### Data brief: minimum direct gaps of crystals that contain arsenic

For 11 crystals that contain arsenic, the minimum direct gaps were calculated with PBE+D3 using GPAW 26.7.0. The results are tabulated below. Structure relaxation had been done earlier with PBEsol. Mean atomic masses were taken from the chemical formulas, not from the calculations.

| crystal | mean atomic mass (u) | minimum direct gap (eV) |
|---|---|---|
| Ag3AsSe3 (R3c) | 90.78 | 0.924 |
| In3AsP2 (Imm2) | 80.22 | 0.302 |
| In4AsP3 (P3m1) | 78.39 | 0.360 |
| AlIn3As2P2 (Pm) | 72.90 | 0.460 |
| Ga2AsP (I-42d) | 61.34 | 1.243 |
| BiAsO4 (I4_1/a) | 57.98 | 2.930 |
| BiAsO4 (I-4) | 57.98 | 3.390 |
| Ga3AsP2 (Imm2) | 57.67 | 1.433 |
| Al3As2P (Cmc2_1) | 43.63 | 1.972 |
| Al3AsP2 (Imm2) | 36.30 | 1.566 |
| BAsO4 (I-4) | 24.95 | 4.982 |

Crystals with a larger minimum direct gap mostly had a lower mean atomic mass. Against this, BiAsO4 (I-4) had a larger minimum direct gap than Al3AsP2 (3.390 eV and 1.566 eV), while its mean atomic mass was higher (57.98 u and 36.30 u). The minimum direct gap was largest for BAsO4, with 4.982 eV, and smallest for In3AsP2, with 0.302 eV.